Calculated Poisson's ratio, elastic constant C13 and maximum zone-centre phonon frequency without LO shift for crystals of three elements

Here are 11 crystals of three elements. For each one the table gives the Poisson's ratio, elastic constant C13 and maximum zone-centre phonon frequency without LO shift. These are calculated values, from GFN1-xTB runs in tblite.

```
crystal   structure  Poisson's ratio  C13 (GPa)  max. phonon at Γ, no LO shift (cm⁻¹)
In3AsP2        P3m1             0.35         43                                 337.0
AlInP2        P-4m2             0.32         56                                 367.8
Ga5In3P8       P3m1             0.30         40                                 379.0
Co3PdSi4         R3             0.35        126                                 380.6
Al4As3P       P-4m2             0.31         56                                 408.2
WSeS         P6_3mc             0.23         12                                 419.3
NbW3S8        P-6m2             0.30         15                                 446.3
Si6GeSn         R3m             0.30         53                                 453.0
HfTi6C7        R-3m             0.27        158                                 641.9
B6As5N         P31m             0.17         46                                 796.3
B6PN5            R3             0.17         82                                1098.0
```

The maximum zone-centre phonon frequency without LO shift ranges from 337.0 cm⁻¹ for In3AsP2 to 1098.0 cm⁻¹ for B6PN5. Here Poisson's ratio and maximum zone-centre phonon frequency without LO shift mostly move in opposite directions. A higher Poisson's ratio usually comes with a lower maximum zone-centre phonon frequency without LO shift. Compare Al4As3P and Ga5In3P8. Al4As3P has the higher Poisson's ratio, 0.31 against 0.30. But its maximum zone-centre phonon frequency without LO shift, 408.2 cm⁻¹, is higher than the 379.0 cm⁻¹ of Ga5In3P8. 3 crystals in the table contain indium. Their mean maximum zone-centre phonon frequency without LO shift is 361.3 cm⁻¹. The rest average 580.5 cm⁻¹.